**A survey of cohesive energies in crystals of three elements**

Listed below are 10 crystals of three elements together with their cohesive energies, as calculated with PBEsol in VASP 6.6.1. Before these calculations, all structures were relaxed with r2SCAN. Only the mean atomic mass is not a calculated quantity here. It is determined by the chemical formula.

```
crystal,structure,mean atomic mass (u),cohesive energy (eV/atom)
AlSbO3,R3m,39,5.5
AlAgSe2,P3m1,73,3.7
Si4GeC5,P3m1,25,6.7
B3Sb2P,Cmc2_1,51,4.9
B6SbP5,P31m,28,5.5
SrPbO2,P4/mmm,82,4.9
Si3CN4,Pm,19,6.1
Si4SnC5,P3m1,29,6.4
AlAgS2,P3m1,50,4.1
AlAgO2,P3m1,42,5.4
```

The cohesive energy spans a range from 3.7 eV/atom for AlAgSe2 to 6.7 eV/atom for Si4GeC5. As a rule, crystals with a higher mean atomic mass tend to have a lower cohesive energy, though the tendency is not strict.

A counterexample is provided by SrPbO2 and AlAgS2. With a mean atomic mass of 82 u, SrPbO2 lies above AlAgS2 at 50 u, but its cohesive energy, at 4.9 eV/atom, is higher than the 4.1 eV/atom found for AlAgS2. If we separate out the 3 crystals that contain carbon, their mean cohesive energy comes to 6.4 eV/atom, while the rest average 4.9 eV/atom.